The table below gives the formation energies of 9 crystals that contain lead, as calculated with PBE in CP2K. The column of mean atomic mass is derived from the chemical formulae rather than from the calculations.

| crystal | mean atomic mass (u) | formation energy (eV/atom) |
|---|---|---|
| GePb2C (P6_3mc) | 124.76 | 1.0063 |
| SnPbP2 (P2/m) | 96.96 | 0.0364 |
| LiPbP (P4_2/mmc) | 81.70 | −0.1746 |
| Ca2Pb3Sb3 (P-4m2) | 133.38 | −0.3689 |
| BaPbPI (Pmm2) | 125.60 | −0.7396 |
| PbBiSbO6 (P312) | 70.44 | −0.8874 |
| SrIr2PbO6 (Pmn2_1) | 77.53 | −1.1901 |
| YPb2BiO6 (Fm-3m) | 80.83 | −1.5303 |
| TiSiPb2O6 (P4/mmm) | 58.63 | −2.0472 |

Of the crystals in the table, GePb2C has the highest formation energy, at 1.0063 eV/atom, and TiSiPb2O6 the lowest, at −2.0472 eV/atom. The formation energy generally increases with the mean atomic mass. Where the mean atomic mass is higher, the formation energy is for the most part higher too. Compare Ca2Pb3Sb3 and GePb2C: the mean atomic mass is higher for Ca2Pb3Sb3 (133.38 u against 124.76 u), whereas the formation energy of Ca2Pb3Sb3 is lower (−0.3689 eV/atom against 1.0063 eV/atom). This does not follow the tendency. A further exception is found in BaPbPI and SnPbP2: BaPbPI has the higher mean atomic mass (125.60 u against 96.96 u), yet its formation energy (−0.7396 eV/atom) is lower than that of SnPbP2 (0.0364 eV/atom). Of the crystals listed, 4 contain oxygen. Their mean formation energy is −1.4138 eV/atom, compared with −0.0481 eV/atom for the others. Although the mean atomic mass of LiPbP (81.70 u) is close to that of YPb2BiO6 (80.83 u), their formation energies differ markedly: −0.1746 eV/atom against −1.5303 eV/atom.